Table of change in volume per atom and distance to the site's neighbours for point defects in crystals that contain arsenic

For each of 10 point defects in crystals that contain arsenic, the file records the change in volume per atom and distance to the site's neighbours as calculated with LDA using SIESTA 5.4.2.

```json
[
  {"crystal": "Mg6SnAs", "crystal structure": "Amm2", "defect": "4.17% Ag", "change in volume (%)": -1.43, "mean distance to neighbours (Å)": 3.050},
  {"crystal": "AlGa2In3As6", "crystal structure": "P-4m2", "defect": "Ge-doped, cell of 24 atoms", "change in volume (%)": 0.10, "mean distance to neighbours (Å)": 2.517},
  {"crystal": "InAs", "crystal structure": "zinc blende", "defect": "Ag-doped, cell of 32 atoms", "change in volume (%)": -1.02, "mean distance to neighbours (Å)": 2.514},
  {"crystal": "CdAs2", "crystal structure": "I4_122", "defect": "Au-doped, cell of 24 atoms", "change in volume (%)": -0.98, "mean distance to neighbours (Å)": 2.580},
  {"crystal": "AlIn2SbAs2", "crystal structure": "P3m1", "defect": "Cd-doped, cell of 24 atoms", "change in volume (%)": 0.90, "mean distance to neighbours (Å)": 2.699},
  {"crystal": "Ga3In4AsP6", "crystal structure": "Cm", "defect": "25% Pb", "change in volume (%)": 3.23, "mean distance to neighbours (Å)": 2.698},
  {"crystal": "Al3SbAsP", "crystal structure": "P3m1", "defect": "8.33% Si", "change in volume (%)": -0.54, "mean distance to neighbours (Å)": 2.483},
  {"crystal": "Ga5As4P", "crystal structure": "R3m", "defect": "6.25% Bi", "change in volume (%)": 1.75, "mean distance to neighbours (Å)": 2.605},
  {"crystal": "AlNi2As", "crystal structure": "Pmn2_1", "defect": "25% Zn, −0.8% biaxial strain in the (001) plane", "change in volume (%)": -0.79, "mean distance to neighbours (Å)": 2.524},
  {"crystal": "SrAgAs", "crystal structure": "P6_3/mmc", "defect": "12.5% Cd", "change in volume (%)": 0.69, "mean distance to neighbours (Å)": 2.619}
]
```

- Within this table, change in volume per atom and distance to the site's neighbours show no clear relationship.
- Splitting the table, the 3 crystals that contain gallium average 1.69 % in change in volume per atom, and the remainder -0.45 %.
- Of the crystals listed, Mg6SnAs with 4.17% Ag has the smallest change in volume per atom (-1.43 %) and Ga3In4AsP6 with 25% Pb the largest (3.23 %).